Crystals of space group P-6m2 that contain ruthenium: mean nearest-neighbour distance and density

Below you will find 18 crystals of space group P-6m2 that contain ruthenium, together with their mean nearest-neighbour distance and density. These numbers were calculated using MACE and MACE-MPA-0. Unlike the other columns, the mean atomic mass is simply worked out from the formula of each crystal.

```
crystal    mean nearest-neighbour distance (Å)  density (g/cm³)  mean atomic mass (u)
PtRu                                      2.69             16.6                 148.1
Pt3Ru5                                    2.67             15.5                 136.3
IrRu3                                     2.66             14.7                 123.9
PtRu7                                     2.65             13.3                 112.8
PtRu9                                     2.65             13.1                 110.5
RhRu3                                     2.66             12.1                 101.5
RhRu7                                     2.65             12.1                 101.3
NiAgRu6                                   2.66             11.6                  96.6
CoRu7                                     2.63             11.7                  95.8
TiRu6Mo                                   2.70             10.8                  93.8
CoRu3                                     2.59             11.4                  90.5
CoRu2Mo                                   2.60             10.9                  89.3
AlRu5                                     2.64             10.6                  88.7
Ru2GeO                                    2.38              9.4                  72.7
Ru2SiO                                    2.31              8.4                  61.6
Al3Cu3Ru2                                 2.47              6.7                  59.2
Ru2CO                                     2.08              9.4                  57.5
Al3Ru                                     2.58              5.0                  45.5
```

The mean nearest-neighbour distance and the mean atomic mass tend to rise together in this table, although not without exception. Compared with PtRu7, TiRu6Mo has the larger mean nearest-neighbour distance (2.70 Å against 2.65 Å), yet its mean atomic mass of 93.8 u is lower than the 112.8 u of PtRu7. The mean nearest-neighbour distance of CoRu3 is 2.59 Å, very close to the 2.58 Å of Al3Ru. Their mean atomic mass, on the other hand, is quite different, at 90.5 u and 45.5 u. The mean nearest-neighbour distance ranges from 2.08 Å for Ru2CO up to 2.70 Å for TiRu6Mo.